# Calculated density of states near the Fermi level, mean nearest-neighbour distance and density of crystals of space group C2/m

The table holds calculated density of states near the Fermi level, mean nearest-neighbour distance and density of 12 crystals of space group C2/m. Method: PBEsol. Program: VASP 6.6.1. The column for mean atomic mass is not a result of the calculations. It is taken from the formula.

```
crystal,DOS within 0.2 eV of the Fermi level (states/eV per atom),mean atomic mass (u),mean nearest-neighbour distance (Å),density (g/cm³)
FeCuB8,0.21,20.6,1.7562,4.44
AlCu,0.21,45.3,2.4452,5.51
LuYNi4Si4,0.60,61.1,2.4100,7.08
Cu3BiTe4,0.41,113.8,2.6797,7.94
Fe4Ni,1.13,56.4,2.4093,8.55
FeNi4Pd2,1.23,71.9,2.4787,10.08
TiTa2VC4,0.41,63.6,2.1466,10.37
CuAu3Sn4,0.32,141.2,2.7110,10.93
NiRu,1.18,79.9,2.5221,11.12
NbWMo2,0.45,117.2,2.7363,12.25
In2Au3Sb,0.36,157.1,2.8431,12.40
IrRu,0.90,146.6,2.6566,17.78
```

The mean nearest-neighbour distance is largest for In2Au3Sb (2.8431 Å) and smallest for FeCuB8 (1.7562 Å). Where the mean atomic mass is higher, the mean nearest-neighbour distance is mostly larger too. Compare TiTa2VC4 and AlCu. For TiTa2VC4, the mean atomic mass is 63.6 u, for AlCu it is 45.3 u. So the mean atomic mass of TiTa2VC4 is higher. But the mean nearest-neighbour distance of TiTa2VC4, 2.1466 Å, is smaller than that of AlCu, 2.4452 Å.